This table covers 8 cadmium vacancies in crystals that contain cadmium. Its columns show the maximum shift of a host atom, density of states near the Fermi level and outward shift of the neighbours. Each value is the result of a calculation with PBE, done in VASP.

```
crystal     crystal structure                                                      defect  max. shift of a host atom (Å)  DOS within 0.4 eV of the Fermi level (states/eV per atom)  mean outward shift of neighbours (Å)
TiCdNiTe4                   –                         Cd vacancy, sheet, cell of 27 atoms                            0.5                                                        0.9                                 -0.20
Li2Cd4AgAu                R3m  Cd vacancy (next to 1 Ag, 1 Au and 6 Li), cell of 31 atoms                            0.3                                                        0.3                                 -0.19
NaCd3                   Fm-3m                 Cd vacancy (next to 8 Cd), cell of 31 atoms                            0.2                                                        0.3                                 -0.18
Al2Cd                  I4/mmm                                Cd vacancy, cell of 26 atoms                            0.3                                                        0.4                                 -0.08
MgCd                     P3m1                  Cd vacancy (site 1 of 3), cell of 23 atoms                            0.1                                                        0.4                                 -0.03
Mg5Cd                    C2/m                                Cd vacancy, cell of 35 atoms                            0.1                                                        0.4                                 -0.02
CdSiH6                    R-3                                Cd vacancy, cell of 31 atoms                            0.1                                                        0.1                                  0.08
CdFeO2                   R-3m                                Cd vacancy, cell of 27 atoms                            0.1                                                        0.5                                  0.13
```

The outward shift of the neighbours and the maximum shift of a host atom tend to move in opposite directions. Where the outward shift of the neighbours is larger, the maximum shift of a host atom is usually smaller. The Cd vacancy in Al2Cd and the Cd vacancy in NaCd3 go against the trend. The outward shift of the neighbours is -0.08 Å for the Cd vacancy in Al2Cd and -0.18 Å for the Cd vacancy in NaCd3. But the maximum shift of a host atom is 0.3 Å for the Cd vacancy in Al2Cd and 0.2 Å for the Cd vacancy in NaCd3, so it is larger for the Cd vacancy in Al2Cd. At the top for outward shift of the neighbours stands the Cd vacancy in CdFeO2, with 0.13 Å. At the bottom stands the Cd vacancy in TiCdNiTe4, with -0.20 Å.